## Calculated defect formation energy, outward shift of the neighbours and maximum shift of a host atom of point defects in crystals that contain antimony

The table lists the defect formation energy, outward shift of the neighbours and maximum shift of a host atom of 13 point defects in crystals that contain antimony, calculated with MACE-MPA-0 in MACE.

| crystal | crystal structure | defect | defect formation energy (eV) | mean outward shift of neighbours (Å) | max. shift of a host atom (Å) |
|---|---|---|---|---|---|
| GaInSbAs | P3m1 | In-on-Sb antisite (next to 3 Ga and 1 In), cell of 36 atoms | 0.914 | -0.01 | 0.05 |
| Ga2SbP | R3m | P-on-Ga antisite (next to 1 P and 3 Sb), cell of 28 atoms | 1.163 | -0.07 | 0.09 |
| AlInSbAs | Pmm2 | Al vacancy, cell of 31 atoms | 1.584 | -0.21 | 0.34 |
| Ga6SbAs3P2 | P3m1 | P-on-Ga antisite (site 5 of 6), cell of 36 atoms | 2.114 | -0.01 | 0.17 |
| ScSb | rock salt | Sb vacancy, cell of 31 atoms | 2.663 | 0.10 | 0.10 |
| GaAlSb2 | C2/m | Al vacancy, cell of 31 atoms | 0.255 | -0.05 | 0.34 |
| AlGa2InSb4 | Pmm2 | In-on-Ga antisite (site 2 of 2), cell of 32 atoms | 0.139 | 0.12 | 0.13 |
| Al2GaSbP2 | P3m1 | Sb-on-Ga antisite, cell of 24 atoms | 1.673 | 0.19 | 0.21 |
| LuScNi2Sb2 | R3m | Ni vacancy (next to 3 Lu, 4 Sb and 1 Sc), cell of 23 atoms | 0.846 | -0.02 | 0.10 |
| Al2In2Sb3As | Pmm2 | As-on-Sb antisite (site 1 of 2), cell of 32 atoms | -0.322 | -0.14 | 0.15 |
| In4SbP3 | P3m1 | In vacancy (site 3 of 4), cell of 31 atoms | 2.909 | -0.16 | 0.16 |
| NaBeSb | P6_3/mmc | Sb-on-Be antisite, −1.6% biaxial strain in the (0001) plane, cell of 24 atoms | 1.339 | 0.13 | 0.35 |
| In3SbAsN | P3m1 | In vacancy (next to 1 As and 3 Sb), cell of 23 atoms | 0.504 | -0.49 | 0.55 |

Among the crystals listed, the Sb-on-Ga antisite in Al2GaSbP2 has the largest outward shift of the neighbours (0.19 Å) and the In vacancy in In3SbAsN the smallest (-0.49 Å). For these crystals, maximum shift of a host atom and outward shift of the neighbours vary largely independently of one another. Of the crystals listed, 5 contain arsenic. Their mean outward shift of the neighbours is -0.17 Å, while that of the others is 0.03 Å. The defects considered are neutral. Their energies are given for exchange of atoms with the pure elements.